### Fermi velocity and density of states near the Fermi level for a set of crystals that contain tungsten

Using FLEUR with LDA, we calculated the Fermi velocity and density of states near the Fermi level of 13 crystals that contain tungsten. The results are tabulated here. All structures had previously been relaxed at the PBE level. Unlike the other columns, the mean atomic mass comes from the formula alone.

| crystal | mean Fermi velocity (×10⁵ m/s) | DOS within 0.2 eV of the Fermi level (states/eV per atom) | mean atomic mass (u) |
|---|---|---|---|
| WGe2 (I4/mmm) | 4.619 | 0.316 | 110 |
| ZrWGe (P3m1) | 3.674 | 0.546 | 116 |
| HfPdWSi (Pmmm) | 3.296 | 0.552 | 124 |
| NbW (Cmme) | 6.061 | 0.638 | 138 |
| WAs2 (I4/mmm) | 4.735 | 0.810 | 111 |
| WMoN2 (P4/mmm) | 5.264 | 0.764 | 77 |
| HfWSiGe (Pmmm) | 5.399 | 0.557 | 116 |
| TaW2 (Fmmm) | 7.668 | 0.456 | 183 |
| HfWN2 (P-6m2) | 2.686 | 0.170 | 98 |
| NbNiWMo (F-43m) | 2.586 | 1.235 | 108 |
| NbW2 (Fmmm) | 7.859 | 0.463 | 154 |
| NiPtW2 (Pmmm) | 3.466 | 0.829 | 155 |
| ZrWN2 (P-3m1) | 3.578 | 0.301 | 76 |

We find the lowest density of states near the Fermi level for HfWN2, 0.170 states/eV per atom, and the highest for NbNiWMo, 1.235 states/eV per atom. Within this table, mean atomic mass gives little indication of density of states near the Fermi level.